Listed here are 11 films with (001) faces that contain oxygen together with their mean nearest-neighbour distance and minimum direct gap, each obtained from an r2SCAN calculation in VASP.

| crystal | crystal structure | film | mean nearest-neighbour distance (Å) | minimum direct gap (eV) |
|---|---|---|---|---|
| BaWO4(001) | I4_1/a | 9.4 Å | 1.9475 | 5.00 |
| HfO2(001) | Pnma | 6.5 Å | 2.0477 | 4.71 |
| YAsO4(001) | I4_1/a | 11.1 Å | 1.8039 | 4.57 |
| SrZrO3(001) | Pnma | 11.5 Å | 2.1236 | 4.25 |
| KTcO4(001) | I4_1/a | 12.6 Å | 1.8889 | 3.74 |
| Al2O3(001) | C2/m | 10.9 Å | 1.7598 | 3.58 |
| ScNbO4(001) | P2/c | 7.6 Å | 1.9185 | 3.19 |
| TiO2(001) | Pnma | 18.1 Å | 1.8372 | 3.15 |
| Sb2O3(001) | Pccn | 10.8 Å | 1.9970 | 2.26 |
| SiGeO4(001) | P-42_1m | 16.7 Å | 1.7913 | 1.62 |
| Ba2PdO3(001) | Immm | 19.8 Å | 2.2603 | 0.69 |

The minimum direct gap ranges from 0.69 eV for Ba2PdO3(001) to 5.00 eV for BaWO4(001). Across these crystals, knowing the minimum direct gap says little about the mean nearest-neighbour distance.